Computed electron affinity and minimum direct gap for a set of films with (010) faces

This table contains 15 films with (010) faces. For each, the electron affinity and minimum direct gap were calculated with RPBE in VASP 6.6.1. Before these calculations, all structures had been relaxed with PBE.

```
crystal               crystal structure                    film  electron affinity (eV)  minimum direct gap (eV)
Zn2Cd2Hg2Te3Se3(010)                  –  9 Å, Se at the surface                    4.40                    0.886
ZrHfO4(010)                          Pc                  15.9 Å                    3.25                    3.893
ZnCdHgTe3(010)                        –  9 Å, Te at the surface                    3.92                    1.130
SiGe2C3(010)                         Cm                   9.6 Å                    4.34                    0.391
Na2Bi2TeS3(010)                      Cm                  10.4 Å                    3.62                    1.013
TiO2(010)                          Pnma                   5.7 Å                    4.24                    3.473
ZnCd2Se2S(010)                       Cm                   8.4 Å                    4.06                    1.695
LiBC5(010)                         Amm2                   7.6 Å                    4.52                    1.615
Si3Ge(010)                       P2_1/m         3.9 Å, H-capped                    2.63                    3.186
Sc4AlInN6(010)                     Cmmm                  20.2 Å                    3.18                    0.463
AlIn2AsP2(010)                     Imm2                  12.4 Å                    3.79                    1.311
AlInCu2O4(010)                     C2/m                   7.7 Å                    4.18                    0.282
GaIn4As5(010)                      Imm2                  10.8 Å                    4.16                    0.632
Ge2BiSbTe5(010)                      Cm                  12.3 Å                    3.87                    0.709
AlGaInAs3(010)                     Imm2                   8.3 Å                    3.81                    1.188
```

ZrHfO4(010) shows the largest minimum direct gap in the table, 3.893 eV. The smallest minimum direct gap, 0.282 eV, belongs to AlInCu2O4(010). No consistent trend connects the electron affinity with the minimum direct gap here.